The table below has 16 sheets that contain selenium in it. The columns are work function and density of states near the Fermi level. None of it is measured. It all comes from LDA runs in VASP. The structures weren't relaxed with the same method. That was done beforehand with PBE+D3(BJ).

| crystal | form | work function (eV) | DOS within 0.2 eV of the Fermi level (states/eV per atom) |
|---|---|---|---|
| NbWSe4 | 2 layers | 5.70 | 0.554 |
| Ti4Te6SeS | single layer | 5.13 | 0.476 |
| TaWSe2S2 | single layer | 5.82 | 0.597 |
| Zr4Te6SeS | single layer | 5.15 | 0.253 |
| NbMoSe4 | 2 layers | 5.80 | 0.657 |
| NbSe2 | turned 180°, Se over Se | 5.82 | 0.896 |
| TiSnSe4 | single layer | 5.98 | 0.221 |
| Nb4FeSe8 | single layer | 5.66 | 0.449 |
| WSeC | 2 layers | 4.56 | 0.347 |
| TaSe2 | 2 layers | 5.69 | 0.791 |
| NbWSe3S | 2 layers | 5.80 | 0.643 |
| TaSnSe2S2 | 2 layers | 5.71 | 0.410 |
| GeSnSe4 | 2 layers | 5.91 | 0.150 |
| YNbSe4 | single layer | 5.93 | 0.159 |
| PtSe2 | 5 layers | 5.06 | 0.223 |
| ZrSnSe4 | 2 layers | 6.07 | 0.247 |

In this set of crystals, the work function and the density of states near the Fermi level don't show a clear connection.